The table below lists the band gaps of 10 crystals that contain tellurium, calculated with PBE0@PBE in GPAW 26.7.0. The crystal structures were relaxed with r2SCAN before these calculations. The mean atomic mass in the table is not a calculated result. It follows directly from the formula.

| crystal | structure | band gap (eV) | mean atomic mass (u) |
|---|---|---|---|
| Pb2TeSe | Cm | 1.479 | 155.2 |
| Pb6Te3Se2S | Cm | 1.502 | 151.3 |
| ZnCdHgTe3 | Imm2 | 1.554 | 126.9 |
| Ga2HgTe4 | I-4 | 1.973 | 121.5 |
| ZrGeTe4 | Cmc2_1 | 1.580 | 112.4 |
| Zn7HgTe8 | Pm | 2.358 | 104.9 |
| Cd12TeSe2S9 | P31m | 2.041 | 80.1 |
| Zr2TeS3 | C2 | 2.907 | 67.7 |
| Cs2TeCl6 | Fm-3m | 4.141 | 67.3 |
| KPTeH2O3 | Cm | 4.847 | 31.0 |

As a rule, the band gap goes down as the mean atomic mass goes up, though not in every case. It does not hold for Ga2HgTe4 and ZrGeTe4. Here the crystal with the higher mean atomic mass, Ga2HgTe4 (121.5 u against 112.4 u), is also the one whose band gap is larger (1.973 eV against 1.580 eV).

For the 3 crystals that contain selenium, the mean band gap is 1.674 eV, while the other crystals average 2.766 eV. KPTeH2O3 has the largest band gap in the table, at 4.847 eV, and Pb2TeSe the smallest, at 1.479 eV.